**Band gaps computed for crystals that contain oxygen**

Calculations with PBEsol in SIESTA were carried out for 7 crystals that contain oxygen, and the resulting band gaps are tabulated below. The crystal structures were relaxed with PBE+D3(BJ) before these calculations. Unlike the other values, the mean atomic mass is obtained from the formula alone.

| crystal | structure | band gap (eV) | mean atomic mass (u) |
|---|---|---|---|
| HfO2 | CdI2 type | 4.44 | 70.2 |
| CdSnO2 | P4mm | 0.47 | 65.8 |
| ZnSnO2 | P4mm | 1.37 | 54.0 |
| CuSnO2 | P4mm | 0.00 | 53.6 |
| MgSnO2 | P4mm | 1.40 | 43.8 |
| VClO | Pmmn | 0.00 | 34.1 |
| CoNiO4 | P2/m | 0.00 | 30.3 |

A tendency is seen for the band gap to be larger in crystals whose mean atomic mass is higher. This does not hold for CdSnO2 and MgSnO2. The mean atomic mass of CdSnO2 is higher, 65.8 u against 43.8 u, while its band gap is smaller, 0.47 eV against 1.40 eV.